# Calculated refractive index and elastic constant C44 of crystals of space group R-3m

The values in the table come from PBEsol calculations in VASP 6.6.1 and give the refractive index and elastic constant C44 of 15 crystals of space group R-3m.

| crystal | long-wavelength refractive index | C44 (GPa) |
|---|---|---|
| B | 3.088 | 206 |
| Al4C3 | 2.847 | 105 |
| MgZrN2 | 2.970 | 98 |
| LuOF | 1.881 | 87 |
| Zn2Al3InO8 | 1.943 | 78 |
| LaOF | 1.915 | 56 |
| LiGaO2 | 1.932 | 52 |
| Ca2NCl | 2.178 | 36 |
| NaScF4 | 1.554 | 35 |
| Al3GaH12 | 2.028 | 28 |
| Ca2PBr | 2.430 | 21 |
| BaCdC2O6 | 1.755 | 12 |
| Sr2BN2Cl | 1.869 | 12 |
| RbICl2 | 1.866 | 7 |
| RbN3 | 1.496 | 2 |

- Where the elastic constant C44 is higher, the refractive index is mostly higher too.
- Compared with Ca2PBr, LuOF has a higher elastic constant C44, 87 GPa against 21 GPa, but a refractive index that is lower, 1.881 against 2.430.
- Likewise, LaOF has a higher elastic constant C44 than Al3GaH12 (56 GPa versus 28 GPa) and still has a refractive index that is lower, with 1.915 against 2.028.
- The mean elastic constant C44 is 18 GPa among the 3 crystals that contain chlorine and 65 GPa among the others.